## Mean nearest-neighbour distance and density calculated for crystals that contain antimony

The table lists the mean nearest-neighbour distance and density of 7 crystals that contain antimony, calculated with PBEsol in SIESTA. The mean atomic mass is derived from the composition and does not depend on the calculations.

| crystal | structure | mean atomic mass (u) | mean nearest-neighbour distance (Å) | density (g/cm³) |
|---|---|---|---|---|
| AlInBSb3 | Imm2 | 86.3 | 2.549 | 5.272 |
| Li2BiSbS4 | Pmma | 59.1 | 2.679 | 4.728 |
| In5Sb3As2 | R3m | 108.9 | 2.735 | 5.557 |
| In2BiSb | P2_1/m | 140.1 | 3.064 | 8.064 |
| BaSb2 | Cmmm | 127.0 | 3.175 | 5.905 |
| BiSb | CsCl type | 165.4 | 3.353 | 9.463 |
| RbSb2 | cubic Laves | 109.7 | 3.467 | 5.479 |

The mean nearest-neighbour distance and the mean atomic mass tend to rise together: a larger mean nearest-neighbour distance usually comes with a higher mean atomic mass. RbSb2 and In2BiSb run against this tendency. The mean nearest-neighbour distance is 3.467 Å for RbSb2 and 3.064 Å for In2BiSb, but the mean atomic mass of RbSb2, 109.7 u, is lower than that of In2BiSb, 140.1 u. In this set, AlInBSb3 has the smallest mean nearest-neighbour distance, 2.549 Å, and RbSb2 the largest, 3.467 Å.